**Sheets that contain zirconium: density of states near the Fermi level and mean nearest-neighbour distance**

The table lists density of states near the Fermi level and mean nearest-neighbour distance for 10 sheets that contain zirconium. All values were calculated with PBE in CP2K 2026.2.

```
crystal       DOS within 0.2 eV of the Fermi level (states/eV per atom)  mean nearest-neighbour distance (Å)
ZrSnSe4                                                             0.2                                 2.73
ZrSn2Te4SeS                                                         0.3                                 2.78
ZrMoS4                                                              0.6                                 2.47
ZrTeSe                                                              0.2                                 2.78
Zr2SnTeSe3S2                                                        0.2                                 2.67
YZrCl2                                                              0.9                                 2.71
ZrWSeS3                                                             0.5                                 2.48
ZrTaTe2S2                                                           0.6                                 2.62
ZrTaSe4                                                             0.4                                 2.63
Zr2Te3Se                                                            0.2                                 2.81
```

Mean nearest-neighbour distance and density of states near the Fermi level tend to move in opposite directions. A larger mean nearest-neighbour distance usually comes with a lower density of states near the Fermi level. The tendency does not always hold. For YZrCl2, the mean nearest-neighbour distance is larger than for ZrWSeS3 (2.71 Å against 2.48 Å), and still its density of states near the Fermi level is higher (0.9 states/eV per atom against 0.5 states/eV per atom). The same break shows for ZrSn2Te4SeS against Zr2SnTeSe3S2. With the larger mean nearest-neighbour distance, 2.78 Å against 2.67 Å, ZrSn2Te4SeS still has a density of states near the Fermi level that is higher, 0.3 states/eV per atom against 0.2 states/eV per atom. Of the crystals listed, 7 contain selenium. For them the density of states near the Fermi level averages 0.3 states/eV per atom. The remaining crystals average 0.7 states/eV per atom.